### Bismuth-doped crystals: distance to the site's neighbours and substitution energy

The table lists 8 bismuth-doped crystals. For each one it gives the distance to the site's neighbours and substitution energy. All values were calculated with PET-MAD-S 1.6 in UPET.

| crystal | crystal structure | defect | mean distance to neighbours (Å) | substitution energy (eV) |
|---|---|---|---|---|
| SrSi2 | P4_332 | Bi-doped, cell of 24 atoms | 2.766 | 0.7 |
| Sn2Pb3Se3S2 | Cm | Bi-doped, cell of 30 atoms | 2.920 | 0.9 |
| SiGe | Imm2 | Bi-doped, cell of 32 atoms | 2.635 | 1.5 |
| InCuSe2 | I-42d | Bi-doped, cell of 32 atoms | 2.821 | 1.6 |
| GeSn3O8 | Pmmm | Bi-doped, cell of 24 atoms | 2.146 | 3.3 |
| MgZn3O4 | P3m1 | Bi-doped, cell of 32 atoms | 2.222 | 5.8 |
| TaNbCN | R-3m | Bi-doped, cell of 32 atoms | 2.382 | 6.4 |
| HfSiO4 | I4_1/amd | Bi-doped, cell of 36 atoms | 2.287 | 9.4 |

As a rule, a higher substitution energy comes with a smaller distance to the site's neighbours. There may be exceptions. Take Bi-doped TaNbCN and Bi-doped GeSn3O8. The substitution energy of Bi-doped TaNbCN is higher (6.4 eV vs. 3.3 eV), but its distance to the site's neighbours is larger (2.382 Å vs. 2.146 Å). This goes against the trend.

Each defect is neutral. Its energy counts atoms that are exchanged with the pure elements.